# Calculated volume per atom and density of states near the Fermi level for crystals of space group I4/mmm that contain titanium

I ran PBE calculations in VASP for 14 crystals of space group I4/mmm that contain titanium, and the table collects the resulting volume per atom and density of states near the Fermi level.

```
crystal     volume per atom (Å³)  DOS within 0.2 eV of the Fermi level (states/eV per atom)
Ti3Al                       16.7                                                      1.063
Hf2Ti3C2N3                  10.9                                                      0.366
Ti                          17.2                                                      2.030
Ti2NbN3                     10.1                                                      0.444
Hf3TiN4                     11.2                                                      0.358
TiAl2Ir                     14.8                                                      0.782
TiGa2                       16.5                                                      0.567
CsTi2P2                     26.8                                                      0.631
TiAl2Rh                     14.8                                                      0.851
Ti2MoN3                      9.8                                                      0.557
HfTi2CN2                    10.7                                                      0.384
Ti2Sb                       19.0                                                      0.958
BaTiSb2                     31.3                                                      0.928
TiAl2Co                     13.9                                                      0.773
```

The volume per atom and the density of states near the Fermi level broadly move together here. A larger volume per atom usually means a higher density of states near the Fermi level, though not in every case. An example that does not fit is Hf3TiN4 against Ti2MoN3: 11.2 Å³ against 9.8 Å³ in volume per atom, but 0.358 states/eV per atom against 0.557 states/eV per atom in density of states near the Fermi level, so the density of states near the Fermi level of Hf3TiN4 is lower.

Replacing one element by the next one down its group gives TiAl2Co 0.773 states/eV per atom, TiAl2Rh 0.851 states/eV per atom, TiAl2Ir 0.782 states/eV per atom, and the density of states near the Fermi level shows no steady trend. The mean density of states near the Fermi level is 0.422 states/eV per atom for the 5 crystals that contain nitrogen and 0.954 states/eV per atom for all the others.